**Computed Fermi velocity, shear modulus, density of states near the Fermi level and elastic constant C12 of crystals of the Cu3Au type**

Here are Fermi velocity, shear modulus, density of states near the Fermi level and elastic constant C12 for 6 crystals of the Cu3Au type. The calculations used LDA and were carried out in the unnamed code.

```
crystal  mean Fermi velocity (×10⁵ m/s)  shear modulus (GPa)  DOS within 0.2 eV of the Fermi level (states/eV per atom)  C12 (GPa)
ThPt3                               2.0                55.78                                                      0.544     173.47
TaPt3                               2.6                85.43                                                      1.245     248.49
ThRh3                               4.7                91.79                                                      0.826     156.15
TiPt3                               2.6               130.62                                                      0.434     221.44
VPt3                                2.7               131.02                                                      1.059     229.63
NbPt3                               2.6                94.42                                                      1.310     240.95
```

The elastic constant C12 ranges from 156.15 GPa for ThRh3 to 248.49 GPa for TaPt3. The elastic constants C12 mostly follow the densities of states near the Fermi level. A crystal with a higher density of states near the Fermi level usually has a higher elastic constant C12. Compare ThRh3 with TiPt3. The density of states near the Fermi level of ThRh3, 0.826 states/eV per atom, is higher than the 0.434 states/eV per atom of TiPt3. The elastic constant C12 of ThRh3, 156.15 GPa, is lower than the 221.44 GPa of TiPt3. This goes against the tendency. In VPt3 229.63 GPa, NbPt3 240.95 GPa, TaPt3 248.49 GPa, one element goes down its group of the periodic table. The elastic constant C12 increases steadily along the series.